For this report I calculated the density and mean nearest-neighbour distance of 18 crystals of space group Pm with PBE, using VASP 6.6.1, and the results are collected in the table. I did not calculate the mean atomic mass, since it can be worked out from the chemical formula alone.

| crystal | density (g/cm³) | mean atomic mass (u) | mean nearest-neighbour distance (Å) |
|---|---|---|---|
| Al7BN8 | 3.2 | 19.5 | 1.8135 |
| KCuTe2H2 | 3.6 | 60.0 | 2.0333 |
| MgZnGe2O4 | 3.8 | 37.4 | 1.9343 |
| TaNb3As4O20 | 3.9 | 38.5 | 1.7587 |
| Al3InAs4 | 4.1 | 61.9 | 2.4977 |
| BaZrAl4SiGe3 | 4.4 | 58.2 | 2.6147 |
| ScGa2BN4 | 4.9 | 31.4 | 1.7969 |
| SiGeSn4N8 | 5.4 | 49.1 | 1.9066 |
| Y3Sc4InN8 | 5.4 | 42.1 | 2.2884 |
| HfGe5N8 | 5.8 | 46.7 | 1.8660 |
| Cd3HgSe4 | 5.9 | 106.7 | 2.6880 |
| Ge2BiSb3Te8 | 6.6 | 124.3 | 2.9415 |
| Ti4NiPt3Si8 | 7.2 | 66.3 | 2.4425 |
| Co2Pd2Si3Ge | 7.4 | 60.9 | 2.3346 |
| Ti4Ni4PtSi2Ge | 7.5 | 62.5 | 2.4279 |
| Co3PdSi2Ge2 | 7.5 | 60.6 | 2.3304 |
| Pd3RuSi2Ge2 | 8.4 | 77.7 | 2.4715 |
| CoAg2Sn | 9.4 | 98.3 | 2.7208 |

There is a rough trend in the table. The crystals with a larger mean nearest-neighbour distance usually also have a higher mean atomic mass. An example that breaks the pattern is BaZrAl4SiGe3 compared with Ti4Ni4PtSi2Ge. Its mean nearest-neighbour distance (2.6147 Å) is larger than that of Ti4Ni4PtSi2Ge (2.4279 Å), and still its mean atomic mass (58.2 u) is lower than the 62.5 u of Ti4Ni4PtSi2Ge. A further exception in my data is Al7BN8 compared with TaNb3As4O20. Although the mean nearest-neighbour distance of Al7BN8 is larger (1.8135 Å, against 1.7587 Å for TaNb3As4O20), its mean atomic mass is lower, at 19.5 u compared with 38.5 u. At the top of the range for mean nearest-neighbour distance is Ge2BiSb3Te8 with 2.9415 Å, and at the bottom is TaNb3As4O20 with 1.7587 Å.